**Crystals that contain palladium compared by volume per atom, entropy at 298 K and Young's modulus**

Each row of the table is one of 9 crystals that contain palladium, and the columns give the volume per atom, entropy at 298 K and Young's modulus. These values were obtained by calculation with PET-OMAD-S in UPET.

| crystal | structure | volume per atom (Å³) | entropy at 298 K (J/(K·mol of atoms)) | Young's modulus (GPa) |
|---|---|---|---|---|
| Sc2NiPdSb2 | P-4m2 | 19.6 | 32.7 | 138 |
| InAuPd2 | P-3m1 | 16.7 | 41.3 | 98 |
| PdTe | NiAs type | 21.1 | 43.6 | 67 |
| PdRh | P4/mmm | 14.0 | 32.8 | 270 |
| PdTe2 | CdI2 type | 23.8 | 41.8 | 75 |
| CuPd3 | Cu3Au type | 13.8 | 34.5 | 133 |
| PdRu3 | Cu3Au type | 13.6 | 31.8 | 423 |
| LiPd2Sn | Heusler | 15.2 | 35.2 | 49 |
| MgPd3 | Cu3Au type | 14.9 | 34.3 | 119 |

For Young's modulus, the table runs from 49 GPa for LiPd2Sn up to 423 GPa for PdRu3. In this table, Young's modulus and entropy at 298 K tend to pull against each other, with a higher Young's modulus in most cases pairing with a lower entropy at 298 K. The trend breaks for PdTe2 and LiPd2Sn: PdTe2 has a higher Young's modulus (75 GPa, against 49 GPa for LiPd2Sn), but the entropy at 298 K of PdTe2 is higher, at 41.8 J/(K·mol of atoms) against 35.2 J/(K·mol of atoms).